All values of density of states near the Fermi level, lattice parameter a and density in the table refer to 6 crystals of space group P6_3/mmc and were computed with GPAW 26.7.0 at the PBE+D3(BJ) level.

```
crystal  DOS within 0.2 eV of the Fermi level (states/eV per atom)  a (Å)  density (g/cm³)
SiS2                                                           0.1   3.21            2.925
GeS2                                                           0.4   3.41            4.200
SnS2                                                           0.1   3.58            4.601
NbTe2                                                          0.8   3.63            7.802
NiTe2                                                          0.5   3.65            7.776
ZrSe2                                                          0.2   3.66            5.686
```

In general, a higher density goes along with a higher density of states near the Fermi level in this set. This trend does not hold for every pair, however. Of SnS2 and GeS2, SnS2 has the higher density (4.601 g/cm³ against 4.200 g/cm³), yet its density of states near the Fermi level (0.1 states/eV per atom) is lower than that of GeS2 (0.4 states/eV per atom). A similar density, 7.802 g/cm³ for NbTe2 and 7.776 g/cm³ for NiTe2, does not imply a similar density of states near the Fermi level: the values are 0.8 states/eV per atom and 0.5 states/eV per atom.